The values in this table are calculated maximum atomic spin moment and band gap on the k-point mesh for 17 crystals that contain oxygen, obtained with PBE+U as implemented in VASP 6.6.1. A gap below 0.1 eV counts as zero.

| crystal | max. spin moment of an atom (μB) | gap on the k-point mesh (eV) |
|---|---|---|
| Sr2VBiO6 (I4mm) | 0.0 | 1.94 |
| Ba2LuVO6 (Fm-3m) | 0.0 | 1.64 |
| RbNiMo2O7 (P2/c) | 1.8 | 0.00 |
| VSeO4F (C2/c) | 1.9 | 1.97 |
| Ba4Cr3O10 (I4/mmm) | 2.6 | 0.00 |
| CdCo5O8 (F-43m) | 2.7 | 1.88 |
| Na4CoSbO5 (Cmcm) | 2.7 | 0.00 |
| Co3SiO5 (Pmn2_1) | 2.7 | 1.94 |
| K6Mn2O7 (P2_1/c) | 2.9 | 1.32 |
| SrCr3O6 (C2/m) | 2.9 | 0.00 |
| Ca2MgMn2O7 (I4/mmm) | 2.9 | 0.75 |
| Li2MnO3 (C2/m) | 3.1 | 2.00 |
| Mn2InMo4O17 (P-3m1) | 3.3 | 0.00 |
| K4FeO3 (C2/m) | 3.7 | 0.97 |
| RbFeW2O8 (P-3m1) | 4.4 | 2.79 |
| CaMnCO4 (Ccc2) | 4.5 | 2.71 |
| Ca5Mn4O12 (P-62m) | 4.5 | 0.40 |

Within this table, the band gap on the k-point mesh does not follow the maximum atomic spin moment in any clear way.